Calculated volume per atom and elastic constant C11 of crystals of space group R3m

This table summarizes volume per atom and elastic constant C11 of 10 crystals of space group R3m, as computed at the PBE level with VASP.

```
crystal    volume per atom (Å³)  C11 (GPa)
CsLaNF                   23.068       98.5
ZnGeN2                   11.981      260.7
Sc2AlGaN4                10.336      419.7
RbScPBr                  28.659       56.9
HgCdSe2                  30.327       67.8
B2PN                      8.865      425.3
Ta3C2                    12.942      472.6
NaScPBr                  23.840       77.1
Bi3Sb5                   33.891       81.7
KScPBr                   27.152       62.0
```

Elastic constants C11 range from 56.9 GPa for RbScPBr to 472.6 GPa for Ta3C2. In general, elastic constant C11 falls as volume per atom rises in this set. Compared with KScPBr, Bi3Sb5 has a larger volume per atom (33.891 Å³ versus 27.152 Å³) and yet a higher elastic constant C11 (81.7 GPa versus 62.0 GPa). On average, elastic constant C11 is 65.3 GPa for the 3 crystals that contain bromine and 260.9 GPa for the rest. The series NaScPBr 77.1 GPa, KScPBr 62.0 GPa, RbScPBr 56.9 GPa shows elastic constant C11 dropping with every step down the group.